Calculated mean nearest-neighbour distance, density and formation energy for crystals of space group Cm

The table below covers 12 crystals of space group Cm. Its columns give the mean nearest-neighbour distance, density and formation energy. None of these values was measured. They come from PBEsol calculations in VASP 6.6.1. The mean atomic mass is not a calculated result. It follows from the formula.

| crystal | mean nearest-neighbour distance (Å) | mean atomic mass (u) | density (g/cm³) | formation energy (eV/atom) |
|---|---|---|---|---|
| LaLuTaAsO8 | 1.94 | 58.1 | 7.8 | -2.76 |
| LaBi3O8 | 2.14 | 74.5 | 8.3 | -1.54 |
| Ca2Si2AsP2Cl3 | 2.40 | 38.0 | 2.6 | -0.82 |
| CsNa3Se6 | 2.68 | 67.6 | 4.1 | -0.68 |
| Al6AsP5 | 2.37 | 32.6 | 2.6 | -0.55 |
| Al4As3P | 2.42 | 45.5 | 3.4 | -0.46 |
| Zn2CdTe2Se | 2.55 | 96.2 | 5.7 | -0.45 |
| GaCuHg2Se3S | 2.40 | 100.4 | 6.9 | -0.33 |
| Hg4Pb4SeS7 | 2.62 | 120.9 | 7.0 | -0.24 |
| AlIn4Sb3As2 | 2.63 | 100.1 | 5.4 | -0.13 |
| GeSiC2 | 1.90 | 31.2 | 4.7 | 0.05 |
| Si7Ge4Pb | 2.39 | 57.9 | 4.3 | 0.12 |

- Compare the mean atomic mass with the density. On the whole, a higher mean atomic mass comes with a higher density.
- Compare AlIn4Sb3As2 with LaLuTaAsO8. The mean atomic mass is 100.1 u for AlIn4Sb3As2 and 58.1 u for LaLuTaAsO8. By the tendency, you would expect the opposite of what we find: the density of AlIn4Sb3As2 is lower, 5.4 g/cm³ against 7.8 g/cm³.
- The less dense crystal here is AlIn4Sb3As2, even though its atoms weigh more. They simply take up more room, with 30.837 Å³ per atom instead of the 12.385 Å³ found in LaLuTaAsO8. Density is mass over volume, and the volume wins in this case.
- LaLuTaAsO8 and Si7Ge4Pb have nearly the same mean atomic mass, 58.1 u and 57.9 u. Their density differs clearly: 7.8 g/cm³ against 4.3 g/cm³.
- Among the crystals that contain phosphorus, 3 in all, the mean density is 2.9 g/cm³. Among the others it is 6.0 g/cm³.